This table gives 11 crystals of space group R3m and their maximum zone-centre phonon frequency without LO shift, band gap and minimum optical phonon frequency. All values come from PBE calculations run in GPAW.

| crystal | max. phonon at Γ, no LO shift (cm⁻¹) | band gap (eV) | min. optical phonon at Γ (cm⁻¹) |
|---|---|---|---|
| MgZnSe2 | 282.39 | 1.557 | 53.92 |
| LiBS2 | 928.43 | 1.031 | 125.52 |
| Mg2AsBr | 332.86 | 0.167 | 47.59 |
| LiBTe2 | 583.98 | 0.000 | 26.65 |
| BaSrZr2O6 | 789.06 | 3.273 | −125.80 |
| In2CS | 507.49 | 0.000 | 67.37 |
| GaBAs2 | 625.74 | 0.147 | 80.75 |
| InTlP2 | 298.56 | 0.000 | 43.99 |
| Na2Li2SeS | 295.47 | 2.636 | 83.20 |
| ScInN2 | 573.05 | 1.232 | 107.97 |
| Ga2SbAs | 242.47 | 0.000 | 49.40 |

Averaged over the 3 crystals that contain arsenic, the band gap is 0.105 eV. Averaged over the others, it is 1.216 eV. In this table, the band gap and the minimum optical phonon frequency show no clear relation.

Measured band gaps are usually larger than those calculated with PBE. An imaginary phonon frequency appears in the table as a negative value. Where one occurs, the structure is not stable in its present form.